Gap between filled and empty levels and change in volume per atom of phosphorus-doped crystals that contain arsenic

This table covers 14 phosphorus-doped crystals that contain arsenic. The columns give gap between filled and empty levels and change in volume per atom, calculated with PBEsol in VASP.

\begin{tabular}{lrrrr}
\hline
crystal & crystal structure & defect & gap between filled and empty levels (eV) & change in volume (\%) \\
\hline
GaInAs2 & R3m & P-doped, cell of 28 atoms & 0.000 & -0.808 \\
SbAsTe2S & R3m & P-doped, cell of 35 atoms & 0.000 & -0.284 \\
GaIn2As3 & P3m1 & P-doped, cell of 36 atoms & 0.000 & -0.532 \\
SbAs3Te5Se & P1 & P-doped, cell of 30 atoms & 0.000 & -2.211 \\
InAs & zinc blende & P-doped, cell of 32 atoms & 0.000 & -0.644 \\
Ga3InAs4 & P3m1 & P-doped, cell of 48 atoms & 0.000 & -0.484 \\
SrIn2As2 & P6\_3/mmc & P-doped, cell of 30 atoms & 0.032 & -0.652 \\
LiAsSe2 & C2/m & P-doped, cell of 32 atoms & 0.084 & -0.531 \\
Na2Mn2SbAs & P4mm & P-doped, cell of 24 atoms & 0.153 & -1.060 \\
AlGa2SbAs2 & Pmn2\_1 & P-doped, cell of 24 atoms & 0.420 & -2.910 \\
Al2BAs3 & P3m1 & P-doped, cell of 24 atoms & 0.489 & -1.083 \\
B2SbAs & R3m & P-doped, cell of 64 atoms & 0.567 & -0.463 \\
GaAlAs2 & P-4m2 & P-doped, cell of 32 atoms & 1.038 & -0.729 \\
Al2GaAs3 & Imm2 & P-doped, cell of 30 atoms & 1.344 & -0.801 \\
\hline
\end{tabular}

Split the table by whether the crystals contain aluminium. The 4 that do have a mean gap between filled and empty levels of 0.823 eV. The others have a mean of 0.084 eV. The change in volume per atom varies without clear relation to the gap between filled and empty levels.